# Results for point defects in crystals that contain molybdenum: change in volume per atom and distance to the site's neighbours

This page gives calculated change in volume per atom and distance to the site's neighbours for 10 point defects in crystals that contain molybdenum. The calculations were done in UPET at the PET-MAD-S 1.6 level.

| crystal | crystal structure | defect | change in volume (%) | mean distance to neighbours (Å) |
|---|---|---|---|---|
| WMoN2 | P6_3/mmc | 25% Sn | 7.6 | 2.6618 |
| Mo2AlN | P6_3/mmc | 12.5% P | 3.2 | 2.3219 |
| Al5Mo3 | Pmmm | 16.7% Nb | 1.2 | 2.8202 |
| WMo2Si6 | C222 | 25% Ta | 1.1 | 2.6332 |
| TaWMo2N4 | P3m1 | 6.25% B | 0.9 | 2.1892 |
| TaW3Mo2 | Cm | 16.7% Zr | 0.5 | 2.8072 |
| Al10WMo | P312 | Zn-doped, cell of 36 atoms | -0.1 | 2.7683 |
| GaMo3 | Pm-3n | Li-doped, cell of 32 atoms | -0.5 | 2.7487 |
| TaCo6Mo | P4/mmm | Ti-doped, cell of 32 atoms | -0.6 | 2.5256 |
| Mo | bcc | 12.5% Re | -1.0 | 2.7297 |

The distance to the site's neighbours ranges from 2.1892 Å for TaWMo2N4 with 6.25% B up to 2.8202 Å for Al5Mo3 with 16.7% Nb. We see no clear connection between the change in volume per atom and the distance to the site's neighbours here. Crystals that contain nitrogen (3 of them) have a mean distance to the site's neighbours of 2.3910 Å, compared with 2.7190 Å for the others.